Crystals that contain sulfur: calculated minimum direct gaps

Table 1 gives calculated values of minimum direct gaps for 15 crystals that contain sulfur. The calculations used HSEsol and were run in VASP 6.6.1. All calculations start from structures that had been relaxed with r2SCAN. The column of mean atomic masses is derived from the formulas, not from the calculations.

```
crystal             minimum direct gap (eV)  mean atomic mass (u)
Cd5Se2S3 (R3m)                         1.49                    82
MgS (wurtzite)                         4.42                    28
CoAsS (Pca2_1)                         2.03                    55
Mg4Hg2SeS5 (P3m1)                      1.15                    61
GaCuS2 (R-3m)                          2.42                    49
Zn3Cd3Se2S4 (P3m1)                     2.09                    68
Zn4Hg2SeS5 (P3m1)                      0.78                    75
MgZn3Se2S2 (P3m1)                      2.61                    55
MgZn4S5 (R3m)                          3.35                    45
Al2Se2S (Cm)                           2.19                    49
K2S (antifluorite)                     3.42                    37
Zn5PbTe5S (P3m1)                       1.23                   100
HfTiSn2S8 (C2/m)                       0.87                    60
SrLi4CS (P-6m2)                        1.63                    23
MgPb2SeS2 (I4/mmm)                     1.78                    97
```

Crystals with a higher mean atomic mass tend to have a smaller minimum direct gap. One exception concerns MgZn3Se2S2 and SrLi4CS. Of the two, MgZn3Se2S2 has the higher mean atomic mass, at 55 u compared with 23 u. Its minimum direct gap of 2.61 eV is nevertheless larger than the 1.63 eV found for SrLi4CS. At 4.42 eV, the minimum direct gap of MgS is the largest in the set. At 0.78 eV, that of Zn4Hg2SeS5 is the smallest.